We consider 13 crystals that contain palladium. Their density of states near the Fermi level and mean nearest-neighbour distance, given in the table, are results of PBE calculations carried out in GPAW. It should be kept in mind that the mean atomic mass follows from the formula alone and is not a computed result.

```
crystal,structure,mean atomic mass (u),DOS within 0.2 eV of the Fermi level (states/eV per atom),mean nearest-neighbour distance (Å)
LaPd3,Cu3Au type,114.5,0.2,2.9957
Pd2SiGe,Pmn2_1,78.4,0.3,2.4951
Ni2Pd2SiGe3,Pm,72.0,0.3,2.3941
LiCuPd,Imma,59.0,0.3,2.6344
Au2Pd,I4/mmm,166.8,0.4,2.8404
LaAl3Pd2,P6/mmm,72.1,0.5,2.7542
KInPd,half-Heusler,86.8,0.5,3.0442
Fe3Co2Pd,P4/mmm,65.3,0.7,2.4992
AgPd,P3m1,107.1,0.7,2.8267
TiPdSi,F222,60.8,0.8,2.6145
ZnPd3,P6_3/mmc,96.2,1.1,2.7494
Fe2PdIr,P4/mmm,102.6,1.1,2.6530
NiPd,R-3m,82.6,1.6,2.6293
```

In most cases, the crystals whose mean atomic mass is higher are also those whose mean nearest-neighbour distance is larger. One exception is Pd2SiGe. Its mean atomic mass of 78.4 u exceeds the 59.0 u of LiCuPd, while its mean nearest-neighbour distance, at 2.4951 Å, is smaller than that of LiCuPd, at 2.6344 Å. Among these crystals, KInPd has the largest mean nearest-neighbour distance and Ni2Pd2SiGe3 the smallest.